Each of the 10 crystals that contain copper in the table was calculated with r2SCAN in the unnamed code, and the columns give the resulting mean nearest-neighbour distance, electron mean free path at 300 K and Drude plasma energy.

| crystal | mean nearest-neighbour distance (Å) | electron mean free path at 300 K (nm) | Drude plasma energy (eV) |
|---|---|---|---|
| Al2CoCu (Heusler) | 2.501 | 11 | 6.29 |
| Sr2NiCuAs2 (P-6m2) | 2.673 | 10 | 3.25 |
| Cu3Sn (I4/mmm) | 2.696 | 18 | 7.72 |
| Cu3Au (Cu3Au type) | 2.640 | 31 | 7.60 |
| CuAg3 (Cu3Au type) | 2.822 | 36 | 8.73 |
| AlNiCu2 (P4/mmm) | 2.503 | 13 | 6.53 |
| Al4CuIr (I422) | 2.544 | 7 | 5.77 |
| Cu3Si (I4/mmm) | 2.536 | 17 | 7.23 |
| AlCuRh (half-Heusler) | 2.442 | 5 | 5.51 |
| Cu2Rh (Immm) | 2.580 | 9 | 5.67 |

Of all entries, CuAg3 has the longest electron mean free path at 300 K, 36 nm, and AlCuRh the shortest, 5 nm. Most crystals with a longer electron mean free path at 300 K also show a higher Drude plasma energy, although the pattern is not strict. The tendency does not hold for Sr2NiCuAs2 and Al4CuIr. With 10 nm against 7 nm, Sr2NiCuAs2 leads in electron mean free path at 300 K, while its Drude plasma energy of 3.25 eV is lower than the 5.77 eV of Al4CuIr.